The table lists the change in volume per atom, distance to the site's neighbours and density of states near the Fermi level of 9 point defects in crystals that contain tantalum, calculated with r2SCAN in VASP.

```
crystal    crystal structure                      defect  change in volume (%)  mean distance to neighbours (Å)  DOS within 0.4 eV of the Fermi level (states/eV per atom)
TaNbCN                   R3m  Cl-doped, cell of 28 atoms                  3.51                           2.5801                                                       0.35
TaNbC2                P4/mmm  Zr-doped, cell of 32 atoms                  0.89                           2.2707                                                       0.33
TaPt3                   Pmmn                    16.7% Zn                 −0.89                           2.7933                                                       0.41
TiTaSi2                P-6m2  Hf-doped, cell of 36 atoms                  0.64                           2.8441                                                       0.46
HfTaC2                  R-3m                     14.3% W                 −0.59                           2.2344                                                       0.27
TaMoCN                 P-6m2                     12.5% B                  0.62                           2.2607                                                       0.43
Zr3Ta4C7                C2/m                     4.76% P                  2.18                           2.4565                                                       0.28
TaWCN                   Pmm2                    12.5% Nb                  0.01                           2.2438                                                       0.09
Zr2TaNbN4               Pmm2  Hf-doped, cell of 32 atoms                  0.52                           2.2346                                                       0.33
```

Hf-doped TiTaSi2 shows the highest density of states near the Fermi level in the table (0.46 states/eV per atom), while TaWCN with 12.5% Nb shows the lowest density of states near the Fermi level (0.09 states/eV per atom). The distance to the site's neighbours and the density of states near the Fermi level tend to rise together in this table. Cl-doped TaNbCN has a larger distance to the site's neighbours than TaMoCN with 12.5% B (2.5801 Å against 2.2607 Å), yet its density of states near the Fermi level is lower, at 0.35 states/eV per atom against 0.43 states/eV per atom. Averaged over the 6 crystals that contain carbon, the density of states near the Fermi level is 0.29 states/eV per atom, compared with 0.40 states/eV per atom for the remaining entries. HfTaC2 with 14.3% W and TaWCN with 12.5% Nb have nearly the same distance to the site's neighbours (2.2344 Å and 2.2438 Å) but clearly different values of the density of states near the Fermi level, at 0.27 states/eV per atom and 0.09 states/eV per atom.